# Elastic constant C11 and bulk modulus: crystals that contain platinum

We calculated the elastic constant C11 and bulk modulus of 12 crystals that contain platinum with PBE, using the unnamed plane-wave code. The table collects the results. Mean atomic mass comes straight from the formula, not from the calculations.

```
crystal          structure  C11 (GPa)  mean atomic mass (u)  bulk modulus (GPa)
MnPtF6                 R-3      46.24                    46                  24
CoPtSi4               R-3m     233.21                    61                 161
Cs4PtIrF12           P-3m1      33.43                    64                  16
NiCu6Pt              Fm-3m     197.59                    79                 162
Li2InPt              F-43m      81.60                    81                  72
CsRbPtBr3Cl3           R3m      15.94                    84                   9
Cs2PtBr3Cl3            R3m      14.82                    90                   8
TiPtSi        half-Heusler     225.65                    90                 165
NiPtSi                P3m1     285.39                    94                 167
LiZnPt2             P4/mmm     166.65                   116                 137
CuPtSn2              P-3m1     122.04                   124                  95
PdPtSn2              P-3m1     141.97                   135                 113
```

- Crystals with a higher elastic constant C11 mostly have a higher bulk modulus too.
- Compare CoPtSi4 and NiCu6Pt. The elastic constant C11 of CoPtSi4 is higher, 233.21 GPa against 197.59 GPa, but its bulk modulus is lower: 161 GPa against 162 GPa.
- Mean elastic constant C11: 248.08 GPa for the 3 crystals that contain silicon, 91.14 GPa for all others.